### Mean nearest-neighbour distance and layer spacing computed for sheets that contain scandium

For 15 sheets that contain scandium we calculated the mean nearest-neighbour distance and layer spacing with PBE+D3(BJ), using GPAW 26.7.0, and the results are collected in the table below.

```json
[
  {"crystal": "ScAlO3", "form": "2 layers", "mean nearest-neighbour distance (Å)": 1.855, "layer spacing (Å)": 6.95},
  {"crystal": "ScGeSbSe4", "form": "parallel, Se over Se", "mean nearest-neighbour distance (Å)": 2.671, "layer spacing (Å)": 13.42},
  {"crystal": "Sc2BiSbTe2Se4", "form": "2 layers", "mean nearest-neighbour distance (Å)": 2.797, "layer spacing (Å)": 9.71},
  {"crystal": "ScInSe3", "form": "3 layers", "mean nearest-neighbour distance (Å)": 2.592, "layer spacing (Å)": 9.65},
  {"crystal": "ScAgP2S6", "form": "2 layers", "mean nearest-neighbour distance (Å)": 2.164, "layer spacing (Å)": 6.34},
  {"crystal": "ScSbTe2Se", "form": "parallel, Te over Te", "mean nearest-neighbour distance (Å)": 2.875, "layer spacing (Å)": 10.63},
  {"crystal": "ScNbTe2Se2", "form": "2 layers", "mean nearest-neighbour distance (Å)": 2.678, "layer spacing (Å)": 6.58},
  {"crystal": "ScSb3Te4Se2", "form": "2 layers", "mean nearest-neighbour distance (Å)": 2.832, "layer spacing (Å)": 9.89},
  {"crystal": "ScVAs2Cl2", "form": "2 layers", "mean nearest-neighbour distance (Å)": 2.457, "layer spacing (Å)": 6.86},
  {"crystal": "Sc2Sb2Te5Se", "form": "2 layers", "mean nearest-neighbour distance (Å)": 2.872, "layer spacing (Å)": 10.29},
  {"crystal": "ScInTe2S", "form": "turned 180°, S over a deeper Te", "mean nearest-neighbour distance (Å)": 2.750, "layer spacing (Å)": 9.35},
  {"crystal": "ScNbP2Br2", "form": "2 layers", "mean nearest-neighbour distance (Å)": 2.509, "layer spacing (Å)": 5.83},
  {"crystal": "ScBiTeSe2", "form": "parallel, Te over a deeper Se", "mean nearest-neighbour distance (Å)": 2.825, "layer spacing (Å)": 9.74},
  {"crystal": "Sc3BiTe5Se", "form": "2 layers", "mean nearest-neighbour distance (Å)": 2.814, "layer spacing (Å)": 9.99},
  {"crystal": "ScGaS3", "form": "2 layers", "mean nearest-neighbour distance (Å)": 2.350, "layer spacing (Å)": 9.05}
]
```

Of all the crystals listed, ScGeSbSe4 has the largest layer spacing (13.42 Å) and ScNbP2Br2 the smallest (5.83 Å). The layer spacing and the mean nearest-neighbour distance broadly rise together: a larger layer spacing usually comes with a larger mean nearest-neighbour distance. ScGeSbSe4 and ScBiTeSe2 run against this tendency. Although the layer spacing of ScGeSbSe4 is larger, 13.42 Å as against 9.74 Å, its mean nearest-neighbour distance (2.671 Å) is smaller than that of ScBiTeSe2 (2.825 Å). Although the layer spacing is almost identical for ScAlO3 (6.95 Å) and ScVAs2Cl2 (6.86 Å), the mean nearest-neighbour distance is 1.855 Å for the former and 2.457 Å for the latter. Taken as a group, the 5 crystals that contain antimony average 10.79 Å in layer spacing, against 8.03 Å for all other entries.